Calculated maximum atomic spin moment and gap between filled and empty levels of point defects in crystals that contain indium

Listed below are the calculated maximum atomic spin moment and gap between filled and empty levels of 10 point defects in crystals that contain indium. The calculations were done with PBEsol in CP2K. All structures were taken from an earlier relaxation with PBE.

| crystal | crystal structure | defect | max. spin moment of an atom (μB) | gap between filled and empty levels (eV) |
|---|---|---|---|---|
| Zn2InCuSe4 | I-42m | Ni-doped, cell of 32 atoms | 0.83 | 0.00 |
| YAl2InN4 | P-42m | Y vacancy, cell of 31 atoms | 0.65 | 0.27 |
| Sc2GaInO6 | Cm | F-doped, cell of 30 atoms | 0.64 | 0.00 |
| TaInSi2O8 | I-4m2 | Pb-doped, cell of 48 atoms | 0.58 | 0.12 |
| Al2GaInO6 | R3 | Pb-doped, cell of 40 atoms | 0.44 | 0.00 |
| AlIn3O6 | R3 | Al vacancy, cell of 39 atoms | 0.37 | 0.00 |
| GaInO3 | R-3 | N-doped, cell of 40 atoms | 0.84 | 0.60 |
| GaIn3N4 | P-43m | In vacancy, cell of 31 atoms | 0.70 | 0.00 |
| InTlP2S7 | C2 | 25% Ge | 0.46 | 0.44 |
| Ga4In2SeS5 | – | Zn-doped, sheet, cell of 36 atoms | 0.30 | 0.21 |

No clear trend links the maximum atomic spin moment to the gap between filled and empty levels in this table.